## Table of band gap, formation energy and mean nearest-neighbour distance for crystals of space group P1

Calculated band gap, formation energy and mean nearest-neighbour distance (method PBE, code unnamed) are tabulated for 8 crystals of space group P1. No calculation is involved in the mean atomic mass. It is fixed by the formula.

```
crystal,band gap (eV),formation energy (eV/atom),mean nearest-neighbour distance (Å),mean atomic mass (u)
Fe4NiPd3Pt4,0.0,-0.131,2.61,115
Sc2Nb2AgAu,0.0,-0.113,2.85,97
AlIn5SbAs3N2,0.0,-0.041,2.32,81
Nb4AsP3,0.0,-0.945,2.55,67
Na3LiFe4Se8,0.5,-0.573,2.46,58
TaAlO4,3.6,-2.832,1.83,45
Na3LiFe4S8,0.6,-0.719,2.33,35
Na3LiFe4O8,1.5,-1.550,1.95,27
```

Band gap and mean atomic mass mostly move in opposite directions in this set. The trend does not hold for TaAlO4 compared with Na3LiFe4S8. With a band gap of 3.6 eV against 0.6 eV, TaAlO4 still has the higher mean atomic mass, 45 u against 35 u. Within one group, the band gap falls with each heavier member of the series Na3LiFe4O8 1.5 eV, Na3LiFe4S8 0.6 eV, Na3LiFe4Se8 0.5 eV.